For 8 crystals that contain molybdenum, we compute the band gaps with HSE06@PBE, using GPAW 26.7.0, and collect the results in the table below. Before these calculations, we relax the crystal structures with r2SCAN+D3(BJ). We obtain the mean atomic mass from the formula, not from the calculations.

| crystal | structure | mean atomic mass (u) | band gap (eV) |
|---|---|---|---|
| MoTeSe | P-3m1 | 100.84 | 0.9 |
| Mo2TeSe3 | P3m1 | 92.74 | 1.1 |
| Mo2TeSe3 | P-3m1 | 92.74 | 0.9 |
| MoSe2 | R3m | 84.63 | 1.3 |
| W2Mo2SeS7 | P3m1 | 71.91 | 1.3 |
| MoSeS | P-6m2 | 68.99 | 1.1 |
| W3MoS12 | P4 | 64.51 | 1.4 |
| WMoS6 | P4cc | 59.02 | 1.5 |

Taking the 3 crystals that contain tellurium as one group, we obtain a mean band gap of 1.0 eV. The other crystals give 1.3 eV. Most crystals follow one pattern here: the higher the mean atomic mass, the smaller the band gap. MoSe2 does not follow this trend. Its mean atomic mass is higher than that of MoSeS (84.63 u against 68.99 u), but its band gap is larger (1.3 eV against 1.1 eV).